Lattice parameter a and c-axis thermal expansion coefficient at 300 K of crystals of space group P3m1 that contain phosphorus

This entry lists 9 crystals of space group P3m1 that contain phosphorus together with their lattice parameter a and c-axis thermal expansion coefficient at 300 K, which I obtained from PBEsol calculations in VASP.

```
crystal   a (Å)  c-axis thermal expansion coefficient at 300 K (×10⁻⁶/K)
AlInSbP  4.2027                                                      3.6
Al3P2N   3.6044                                                     −1.4
GaBPN    3.1785                                                      3.0
In2SbP   4.3683                                                      4.5
GaIn2P3  4.0528                                                      4.1
In2PN    3.8185                                                      3.3
Ga3AsP2  3.8956                                                      5.4
GaBP2    3.4882                                                      3.4
AlGaSbP  4.0768                                                      3.8
```

Ga3AsP2 has the largest c-axis thermal expansion coefficient at 300 K in the table, 5.4 ×10⁻⁶/K, and Al3P2N the smallest, -1.4 ×10⁻⁶/K. Crystals with a larger lattice parameter a mostly have a larger c-axis thermal expansion coefficient at 300 K as well, though not without exceptions. AlInSbP does not fit this: its lattice parameter a is larger than that of Ga3AsP2 (4.2027 Å against 3.8956 Å), yet its c-axis thermal expansion coefficient at 300 K is smaller (3.6 ×10⁻⁶/K against 5.4 ×10⁻⁶/K). For the 3 entries that contain nitrogen, the mean c-axis thermal expansion coefficient at 300 K comes to 1.6 ×10⁻⁶/K, compared with 4.1 ×10⁻⁶/K for all others.